The data cover 12 crystals of space group Pmc2_1. For each one the table gives the density, minimum direct gap, mean nearest-neighbour distance and formation energy. We calculated them with PBE, using VASP 6.6.1.

| crystal | density (g/cm³) | minimum direct gap (eV) | mean nearest-neighbour distance (Å) | formation energy (eV/atom) |
|---|---|---|---|---|
| LiHS | 1.39 | 3.518 | 1.733 | -0.78 |
| LiHO | 1.67 | 4.576 | 1.317 | -1.56 |
| Li2TaNbS6 | 3.80 | 0.599 | 2.413 | -1.04 |
| VGaO4 | 4.46 | 1.436 | 1.871 | -1.98 |
| TiWO5 | 4.46 | 2.304 | 1.818 | -2.44 |
| GaAlN2 | 4.63 | 2.836 | 1.918 | -0.94 |
| TaNbAg2S6 | 4.88 | 0.459 | 2.390 | -0.63 |
| ScNbO4 | 4.96 | 3.305 | 2.010 | -3.04 |
| Cu2ICl | 5.02 | 0.825 | 2.434 | -0.31 |
| ZrGeO4 | 5.32 | 2.189 | 1.951 | -2.37 |
| MgZnGe2O6 | 5.70 | 2.278 | 1.942 | -1.75 |
| ZnCdSnO4 | 6.35 | 0.536 | 2.029 | -1.36 |

The table shows a trend. Where the mean nearest-neighbour distance is larger, the minimum direct gap is mostly smaller. One exception is ScNbO4. It has a larger mean nearest-neighbour distance than VGaO4 (2.010 Å against 1.871 Å), but its minimum direct gap is larger (3.305 eV against 1.436 eV). The largest mean nearest-neighbour distance belongs to Cu2ICl (2.434 Å). The smallest mean nearest-neighbour distance belongs to LiHO (1.317 Å).